Table of bulk modulus and elastic constant C11 for 8 crystals of three elements. The calculations were done in MACE 0.3.16 with MACE-MPA-0.

```
crystal   structure  bulk modulus (GPa)  C11 (GPa)
Eu3CoO4       Pm-3m                  98      204.5
GaIn3Pt2      P-4m2                  84      118.3
PtIrMo6        Pm-3                 295      441.5
MnCd2Cu      P4/mmm                  81      105.7
CsReS4     I4_1/amd                  13       17.3
Mn5CdS       P4/mmm                  86      119.3
TiTaSi2      P4/mmm                 127      226.4
Al2SbP        P-4m2                  72      122.0
```

The bulk modulus runs from 13 GPa for CsReS4 up to 295 GPa for PtIrMo6. In most cases the crystal with the higher elastic constant C11 also has the higher bulk modulus. Al2SbP and GaIn3Pt2 don't fit this. The elastic constant C11 of Al2SbP is higher (122.0 GPa vs. 118.3 GPa), but its bulk modulus of 72 GPa is lower than the 84 GPa of GaIn3Pt2.